Surface energy and work function of films that contain molybdenum

The table lists surface energy and work function for 18 films that contain molybdenum. All values were calculated with r2SCAN in the unnamed plane-wave code.

```json
[
  {"crystal": "MoPb2(0001)", "crystal structure": "P6_222", "film": "5.0 Å", "surface energy (J/m²)": 0.09, "work function (eV)": 3.787},
  {"crystal": "WMoN(110)", "crystal structure": "P2/m", "film": "4.9 Å", "surface energy (J/m²)": 1.84, "work function (eV)": 4.638},
  {"crystal": "Pd4Mo(10-11)", "crystal structure": "R-3m", "film": "4.7 Å", "surface energy (J/m²)": 1.85, "work function (eV)": 4.803},
  {"crystal": "TiMoN(100)", "crystal structure": "Imma", "film": "6.2 Å", "surface energy (J/m²)": 2.14, "work function (eV)": 3.631},
  {"crystal": "Mo2O3(11-20)", "crystal structure": "R-3c", "film": "9.3 Å", "surface energy (J/m²)": 2.17, "work function (eV)": 4.032},
  {"crystal": "Ti2MoGe2(101)", "crystal structure": "P4/mbm", "film": "12.3 Å", "surface energy (J/m²)": 2.19, "work function (eV)": 3.998},
  {"crystal": "MoB2(11-20)", "crystal structure": "P6/mmm", "film": "7.5 Å", "surface energy (J/m²)": 2.33, "work function (eV)": 5.255},
  {"crystal": "MoSiGe(100)", "crystal structure": "I4mm", "film": "11.5 Å", "surface energy (J/m²)": 2.44, "work function (eV)": 4.754},
  {"crystal": "MoN(11-20)", "crystal structure": "P6_3/mmc", "film": "4.2 Å", "surface energy (J/m²)": 2.56, "work function (eV)": 4.025},
  {"crystal": "W3MoSi8(010)", "crystal structure": "Cmmm", "film": "7.9 Å", "surface energy (J/m²)": 2.56, "work function (eV)": 4.565},
  {"crystal": "NbMoN2(11-20)", "crystal structure": "P-6m2", "film": "4.3 Å", "surface energy (J/m²)": 2.57, "work function (eV)": 3.796},
  {"crystal": "VMoN2(11-20)", "crystal structure": "P-6m2", "film": "4.2 Å", "surface energy (J/m²)": 2.66, "work function (eV)": 3.929},
  {"crystal": "RuMo(11-20)", "crystal structure": "WC type", "film": "8.2 Å", "surface energy (J/m²)": 2.73, "work function (eV)": 4.151},
  {"crystal": "TaMoCN(11-20)", "crystal structure": "P3m1", "film": "7.3 Å", "surface energy (J/m²)": 2.77, "work function (eV)": 3.802},
  {"crystal": "HfMoCN(11-20)", "crystal structure": "P3m1", "film": "4.5 Å", "surface energy (J/m²)": 2.82, "work function (eV)": 3.796},
  {"crystal": "TiTa4Mo5(101)", "crystal structure": "P4/mmm", "film": "9.4 Å", "surface energy (J/m²)": 3.14, "work function (eV)": 3.870},
  {"crystal": "WMo(010)", "crystal structure": "Pmm2", "film": "20.0 Å", "surface energy (J/m²)": 3.28, "work function (eV)": 4.718},
  {"crystal": "TaMo(100)", "crystal structure": "Cmmm", "film": "8.1 Å", "surface energy (J/m²)": 3.41, "work function (eV)": 3.801}
]
```

- The surface energy and the work function show no clear relation in this table.
- Split the table by whether the crystals contain tungsten. The 3 that do average 4.640 eV in work function. The rest average 4.095 eV.
- No crystal here exceeds MoB2(11-20) in work function, at 5.255 eV. None falls below TiMoN(100), at 3.631 eV.